### Computed change in volume per atom and distance to the site's neighbours across point defects in crystals that contain antimony

Calculations with r2SCAN, carried out in VASP 6.6.1, give the change in volume per atom and distance to the site's neighbours of the 14 point defects in crystals that contain antimony listed below.

```
crystal       crystal structure                      defect  change in volume (%)  mean distance to neighbours (Å)
CuSbS2                     Pnma                     12.5% I                   7.4                            2.640
AlGa3Sb4                    R3m  Pb-doped, cell of 32 atoms                   2.6                            2.904
InSb                   wurtzite  Te-doped, cell of 36 atoms                   1.3                            2.961
AlGa2In3Sb6                P3m1  Pb-doped, cell of 36 atoms                   1.2                            2.923
GaSb                   wurtzite  Mg-doped, cell of 36 atoms                   0.8                            2.746
Al3GaSb3As                  R3m                    16.7% Sn                   0.2                            2.643
Sc2Ni2BiSb                  R3m  Co-doped, cell of 24 atoms                   0.0                            2.629
Ag3Sb                      Pmm2                    16.7% Zn                  -0.1                            3.009
Zr5Sb4                 P6_3/mcm                       5% Hf                  -0.2                            3.002
LiZnSb             half-Heusler  Sn-doped, cell of 24 atoms                  -0.3                            2.706
Al4In4Sb3As5                 Cm                      25% Si                  -0.3                            2.478
NaSnSb                   P6_3mc  Se-doped, cell of 24 atoms                  -1.0                            3.101
Sb3AsSe3                    R3m  Sn-doped, cell of 28 atoms                  -1.1                            2.634
Sb4Te5Se                     Cm                      25% Si                  -4.9                            2.945
```

As far as this table shows, the change in volume per atom cannot be told from the distance to the site's neighbours. At one end of the range lies CuSbS2 with 12.5% I, with a change in volume per atom of 7.4 %. At the other lies Sb4Te5Se with 25% Si, with -4.9 %.